Crystals with the cubic Laves structure: elastic constant C44, lattice parameter a and maximum zone-centre phonon frequency without LO shift

The table lists the elastic constant C44, lattice parameter a and maximum zone-centre phonon frequency without LO shift of 6 crystals with the cubic Laves structure, calculated with EAM in LAMMPS 22 Jul 2025.

| crystal | C44 (GPa) | a (Å) | max. phonon at Γ, no LO shift (cm⁻¹) |
|---|---|---|---|
| MgAg2 | 33.2 | 7.77 | 232.8 |
| TiMo2 | 71.1 | 7.50 | 322.4 |
| ZrCo2 | 76.3 | 6.93 | 378.4 |
| ZrMo2 | 89.5 | 7.57 | 311.7 |
| TaFe2 | 98.8 | 6.79 | 446.5 |
| ZrFe2 | 111.0 | 6.90 | 398.9 |

At 446.5 cm⁻¹, the maximum zone-centre phonon frequency without LO shift of TaFe2 is the highest in the set. MgAg2 has the lowest, 232.8 cm⁻¹. The order by maximum zone-centre phonon frequency without LO shift runs exactly opposite to the order by lattice parameter a.